## Results for crystals of space group Fm-3m that contain oxygen: lattice parameter a and minimum direct gap

For 10 crystals of space group Fm-3m that contain oxygen, the lattice parameter a and minimum direct gap were calculated in VASP 6.6.1 at the PBEsol level and are listed in the table.

```
crystal	a (Å)	minimum direct gap (eV)
Sr6TiO8	9.978	3.3
Ba2BiPO6	8.121	3.0
ZnWPb2O6	7.979	2.7
KLaZr2O6	8.244	2.7
ZrSnPb2O6	8.214	2.5
Sr2AlSbO6	7.775	2.2
NaLaTi2O6	7.718	1.8
Ti2GeSnO6	7.743	1.3
Mg2HfTiO6	7.836	1.2
Li2NbVO6	7.609	0.6
```

The lattice parameter a and the minimum direct gap tend to rise together: where the lattice parameter a is larger, the minimum direct gap is usually larger. Mg2HfTiO6 goes against this tendency. Its lattice parameter a is larger than that of NaLaTi2O6 (7.836 Å against 7.718 Å), yet its minimum direct gap is smaller (1.2 eV against 1.8 eV). Of all entries, Sr6TiO8 reaches the largest lattice parameter a with 9.978 Å, while Li2NbVO6 stays at 7.609 Å, the smallest value listed. A calculated structure is not proof that a crystal can be made. Several of the crystals here are known only from calculations.